### Computed effective hole mass, mean nearest-neighbour distance, effective electron mass and maximum zone-centre phonon frequency without LO shift for crystals of space group Pmmm

For 10 crystals of space group Pmmm, the effective hole mass, mean nearest-neighbour distance, effective electron mass and maximum zone-centre phonon frequency without LO shift were calculated with PBEsol using VASP, and the results are given in the following table.

| crystal | hole mass (mₑ) | mean nearest-neighbour distance (Å) | electron mass (mₑ) | max. phonon at Γ, no LO shift (cm⁻¹) |
|---|---|---|---|---|
| Si3GeO8 | 1.3 | 1.787 | 0.42 | 912.6 |
| SiGe2SnO8 | 1.4 | 1.878 | 0.25 | 882.3 |
| HfSiGe2O8 | 1.8 | 1.882 | 0.34 | 905.0 |
| ZrSiO4 | 2.3 | 1.897 | 0.62 | 922.4 |
| TaSbO5 | 1.4 | 1.939 | 0.41 | 982.0 |
| HfSiSn2O8 | 2.0 | 1.957 | 0.28 | 862.6 |
| HfGeSn2O8 | 1.7 | 2.004 | 0.24 | 820.6 |
| MgAgHBr2 | 0.9 | 2.427 | 0.32 | 1696.1 |
| KMgHBr2 | 1.5 | 2.526 | 0.37 | 1339.8 |
| CsPbIBrCl | 0.1 | 3.150 | 0.16 | 117.7 |

The highest maximum zone-centre phonon frequency without LO shift in the table was that of MgAgHBr2 (1696.1 cm⁻¹), and the lowest was that of CsPbIBrCl (117.7 cm⁻¹). Crystals with a higher maximum zone-centre phonon frequency without LO shift tended to have a larger effective electron mass as well.

Compared with Si3GeO8, MgAgHBr2 had a higher maximum zone-centre phonon frequency without LO shift, 1696.1 cm⁻¹ against 912.6 cm⁻¹, and yet a smaller effective electron mass, 0.32 mₑ against 0.42 mₑ, contrary to the tendency. With almost the same maximum zone-centre phonon frequency without LO shift (905.0 cm⁻¹ against 922.4 cm⁻¹), HfSiGe2O8 and ZrSiO4 still differed markedly in effective electron mass (0.34 mₑ against 0.62 mₑ).